Effective hole mass and formation energy of crystals that contain zinc

The following table holds calculated effective hole mass and formation energy for 13 crystals that contain zinc. Quantum ESPRESSO was used with PBE for all of them.

```
crystal,structure,hole mass (mₑ),formation energy (eV/atom)
ZnIn2Te4,I-4,0.198,-0.3762
Zn6Te4SeS,C222,0.196,-0.5251
MgZn5O6,P3m1,0.607,-1.6197
Zn6CdHgSe8,Cm,0.190,-0.6069
Mg6ZnS7,R-3m,0.938,-1.3050
MgZn4Te4Se,Imm2,0.230,-0.5825
LiZnAsO4,I-4,3.284,-1.5306
Mg2ZnCdS4,I-42m,0.507,-1.0744
MgZnGeSnN4,P1,0.449,-0.2437
SrZn2N2,P-3m1,0.195,-0.2661
MgZn2HgS4,P3m1,0.435,-0.7831
Mg3ZnSi4N8,P1,1.228,-1.0828
ZnBeCdTe3,P3m1,0.254,-0.3581
```

The largest effective hole mass in the table belongs to LiZnAsO4, at 3.284 mₑ. The smallest belongs to Zn6CdHgSe8, at 0.190 mₑ. The effective hole mass and the formation energy tend to move in opposite directions. There may be exceptions. Compare MgZnGeSnN4 with Zn6CdHgSe8. MgZnGeSnN4 has an effective hole mass of 0.449 mₑ, Zn6CdHgSe8 one of 0.190 mₑ. Still, MgZnGeSnN4 has a higher formation energy, with −0.2437 eV/atom against −0.6069 eV/atom.